**Formation energy, elastic constant C44 and minimum optical phonon frequency for a set of crystals of space group P3m1**

Listed below are the formation energy, elastic constant C44 and minimum optical phonon frequency of 8 crystals of space group P3m1, as calculated with SevenNet-0 in SevenNet. The column for mean atomic mass comes straight from the formula of each crystal, not from the calculations.

| crystal | formation energy (eV/atom) | C44 (GPa) | mean atomic mass (u) | min. optical phonon at Γ (cm⁻¹) |
|---|---|---|---|---|
| La2LuY3O9 | −3.4952 | 59 | 58 | 45.69 |
| TiCrC | −0.4513 | 66 | 37 | 235.19 |
| MgCd5Se3S3 | −0.7513 | 13 | 77 | 23.33 |
| TaNbN | −0.8253 | 68 | 96 | 123.51 |
| CoNiPtSi6 | −0.4422 | 15 | 53 | 35.06 |
| TiGaInAs3 | −0.3014 | 12 | 76 | 35.69 |
| NiAg2Pt | 0.0964 | 23 | 117 | 39.89 |
| Cd5HgSe2S4 | −0.5496 | 12 | 87 | 19.57 |

A higher minimum optical phonon frequency usually goes with a higher elastic constant C44 in this table, with some exceptions. Against this tendency, TiGaInAs3 has a higher minimum optical phonon frequency than MgCd5Se3S3 (35.69 cm⁻¹ against 23.33 cm⁻¹) but a lower elastic constant C44 (12 GPa against 13 GPa). Not all of the crystals here are known to be makeable, and calculations like these cannot show it. Some exist only on paper.